For 14 point defects in crystals that contain sulfur, the maximum atomic spin moment and gap between filled and empty levels were calculated with PBE using GPAW. The results are given in the table.

| crystal | crystal structure | defect | max. spin moment of an atom (μB) | gap between filled and empty levels (eV) |
|---|---|---|---|---|
| Zn5SeS4 | I-4 | Ga-doped, cell of 30 atoms | 0.209 | 0.0 |
| Zn2SeS | P3m1 | Fe-doped, +3% biaxial strain in the (0001) plane, cell of 36 atoms | 3.218 | 0.0 |
| CdSbS2Cl | Pnma | 25% Se | 0.333 | 0.0 |
| Mn2AsPS6 | – | S vacancy (next to 1 P), sheet, cell of 29 atoms | 3.278 | 0.0 |
| K2S | antifluorite | As-doped, cell of 24 atoms | 0.264 | 0.0 |
| Zn4SO3 | P-43m | N-doped, cell of 32 atoms | 0.154 | 0.0 |
| MoSBr | F-43m | Br-on-Mo antisite, cell of 24 atoms | 0.099 | 0.0 |
| NaBiS2 | R-3m | S-on-Bi antisite, cell of 28 atoms | 0.238 | 0.1 |
| InS | – | 5.56% Sb, sheet | 0.152 | 0.2 |
| MnS | Cmc2_1 | As-doped, cell of 32 atoms | 3.952 | 0.2 |
| S | P3_121 | Br-doped, cell of 27 atoms | 0.124 | 0.3 |
| ZnCdHgS3 | P3m1 | Mn-doped, +2% biaxial strain in the (0001) plane, cell of 24 atoms | 4.178 | 0.4 |
| Na5AuSO2 | P4/mmm | Pb-doped, cell of 36 atoms | 0.117 | 0.4 |
| KSbP2S7 | C2 | Sb-on-S antisite (site 1 of 4), cell of 33 atoms | 0.281 | 0.6 |

The maximum atomic spin moment ranges from 0.099 μB for the Br-on-Mo antisite in MoSBr to 4.178 μB for Mn-doped ZnCdHgS3. Sorting the crystals by maximum atomic spin moment does not produce any clear ordering in gap between filled and empty levels.